### Transverse speed of sound and density in crystals that contain indium, calculated values

Listed below are 14 crystals that contain indium with their transverse speed of sound and density, all calculated in the unnamed plane-wave code with PBE.

```
crystal             transverse speed of sound (km/s)  density (g/cm³)
Ca2YInTe5 (P2_1)                                 1.6              5.2
Li2In (Cmcm)                                     2.2              3.8
AlInCu2Se4 (I-4)                                 2.2              5.1
AlGa2InSb4 (Cm)                                  2.2              5.0
GaIn3As2P2 (R3m)                                 2.5              4.9
AlInCdO4 (R3m)                                   2.6              6.0
AlGa4InAs6 (C222)                                2.7              4.9
ScInCu2O4 (P-3m1)                                2.8              5.4
Ga3In2P5 (C2)                                    3.1              4.3
AlGaIn4N6 (Cm)                                   3.3              6.2
In4SiGe3O14 (R-3m)                               3.5              6.6
ScInO3 (R32)                                     3.5              5.5
Ga3InN4 (P-43m)                                  3.7              6.2
Al3GaIn4O12 (R3)                                 3.7              6.2
```

In4SiGe3O14 has the highest density in the table (6.6 g/cm³). The lowest belongs to Li2In (3.8 g/cm³). A higher density mostly goes with a higher transverse speed of sound. One exception is Ca2YInTe5. It has a higher density than Ga3In2P5, 5.2 g/cm³ against 4.3 g/cm³, but a lower transverse speed of sound, 1.6 km/s against 3.1 km/s. Crystals that contain oxygen, 5 in number, average 5.9 g/cm³ in density. The remaining ones average 5.1 g/cm³.